**Crystals that contain copper and their density and maximum zone-centre phonon frequency without LO shift**

Below are 9 crystals that contain copper. Their density and maximum zone-centre phonon frequency without LO shift were calculated with MACE-MPA-0+D3(BJ). The program was MACE. The mean atomic mass is not a result of the calculations. It follows from the formula.

| crystal | structure | mean atomic mass (u) | density (g/cm³) | max. phonon at Γ, no LO shift (cm⁻¹) |
|---|---|---|---|---|
| KCuH2O2 | C2 | 23 | 2.65 | 3512 |
| Ti2AlCuO6 | R3 | 28 | 4.73 | 695 |
| NbCuS3 | R3c | 51 | 4.72 | 392 |
| BaCu4PbO4 | I-4m2 | 66 | 7.02 | 577 |
| Mn2CuAsSe4 | Cm | 71 | 5.17 | 238 |
| Cu2ICl | P4mm | 72 | 5.62 | 192 |
| GaCuBr4 | C2/m | 75 | 5.03 | 217 |
| GaCuBr4 | P2/m | 75 | 4.95 | 218 |
| CuI | wurtzite | 95 | 5.94 | 152 |

The maximum zone-centre phonon frequency without LO shift ranges from 152 cm⁻¹ for CuI to 3512 cm⁻¹ for KCuH2O2. The mean atomic mass and the maximum zone-centre phonon frequency without LO shift tend to move in opposite directions. There may be exceptions.

The tendency does not hold for GaCuBr4 (P2/m) and Cu2ICl. The mean atomic mass of GaCuBr4 (P2/m) is 75 u, that of Cu2ICl is 72 u. The maximum zone-centre phonon frequency without LO shift of GaCuBr4 (P2/m) is 218 cm⁻¹, that of Cu2ICl is 192 cm⁻¹, so it is higher for GaCuBr4 (P2/m). The mean maximum zone-centre phonon frequency without LO shift is 1595 cm⁻¹ for the 3 crystals that contain oxygen. It is 235 cm⁻¹ for the others.